### Data set of minimum optical phonon frequency, maximum zone-centre phonon frequency without LO shift and band gap for crystals that contain oxygen

This data set lists the minimum optical phonon frequency, maximum zone-centre phonon frequency without LO shift and band gap of 12 crystals that contain oxygen, all calculated with LDA in SIESTA.

<table>
<tr><th>crystal</th><th>min. optical phonon at Γ (cm⁻¹)</th><th>max. phonon at Γ, no LO shift (cm⁻¹)</th><th>band gap (eV)</th></tr>
<tr><td>K2TaBiO6 (P4/mmm)</td><td>-73.54</td><td>748.12</td><td>0.000</td></tr>
<tr><td>AlInO3 (R3m)</td><td>186.36</td><td>669.55</td><td>2.296</td></tr>
<tr><td>ZnO (P4_2/mnm)</td><td>30.89</td><td>620.95</td><td>1.048</td></tr>
<tr><td>PbO2 (rutile)</td><td>-86.76</td><td>619.81</td><td>0.000</td></tr>
<tr><td>WO3 (ReO3 type)</td><td>-220.38</td><td>617.29</td><td>0.401</td></tr>
<tr><td>MgSn3O4 (Pmm2)</td><td>72.13</td><td>615.95</td><td>0.431</td></tr>
<tr><td>Zn3CdO4 (P3m1)</td><td>44.02</td><td>596.79</td><td>0.242</td></tr>
<tr><td>SrAgO2 (P4/mmm)</td><td>89.86</td><td>595.65</td><td>0.000</td></tr>
<tr><td>MgZnO2 (Cm)</td><td>105.29</td><td>575.64</td><td>2.073</td></tr>
<tr><td>BaTiO3 (R3m)</td><td>151.42</td><td>508.82</td><td>2.035</td></tr>
<tr><td>NaO (P4_2/mmc)</td><td>-791.68</td><td>436.88</td><td>0.000</td></tr>
<tr><td>Cu2O (antifluorite)</td><td>-294.13</td><td>141.64</td><td>0.000</td></tr>
</table>

Looking at the minimum optical phonon frequency and the band gap side by side, the two tend to rise together. Compare SrAgO2 with WO3. Although SrAgO2 has the higher minimum optical phonon frequency (89.86 cm⁻¹, against -220.38 cm⁻¹ for WO3), its band gap of 0.000 eV is smaller than the 0.401 eV of WO3.

The band gaps from LDA usually come out smaller than measured band gaps. Where a phonon frequency is listed with a minus sign, the frequency is imaginary. A structure with such a mode is not stable in the form shown here.